## Films that contain yttrium, calculated work function and mean nearest-neighbour distance

Below are work function and mean nearest-neighbour distance of 12 films that contain yttrium, all computed with PBEsol in VASP 6.6.1.

```
crystal              crystal structure                     film  work function (eV)  mean nearest-neighbour distance (Å)
Y2C(11-20)                           –    7 Å, Y at the surface                2.79                                2.279
CaYMg4(10-10)                        –   11 Å, Y at the surface                3.40                                3.168
Y2Sn3Pb3(111)                        –  11 Å, Pb at the surface                3.78                                3.141
Y2HfB6(11-20)                        –  10 Å, Hf at the surface                4.25                                2.037
YRh2Si2(100)                    I4/mmm                    4.0 Å                4.37                                2.430
YHg(110)                     CsCl type                   15.6 Å                3.62                                3.143
Ba6Y3Nb3Se4O14(110)                  –   9 Å, Se at the surface                4.15                                2.256
YSc2N3(001)                          –   7 Å, Sc at the surface                4.00                                2.236
Y2Ni2BiSb(11-20)                   R3m                    6.7 Å                3.77                                2.642
Y2Nb2AgPd(110)                       –   9 Å, Ag at the surface                3.45                                2.760
YAl3(0001)                    P6_3/mmc                    4.6 Å                3.67                                2.752
YB2(11-20)                      P6/mmm                    6.5 Å                2.84                                1.937
```

Here work function says little about mean nearest-neighbour distance. Work function ranges from 2.79 eV for Y2C(11-20) to 4.37 eV for YRh2Si2(100).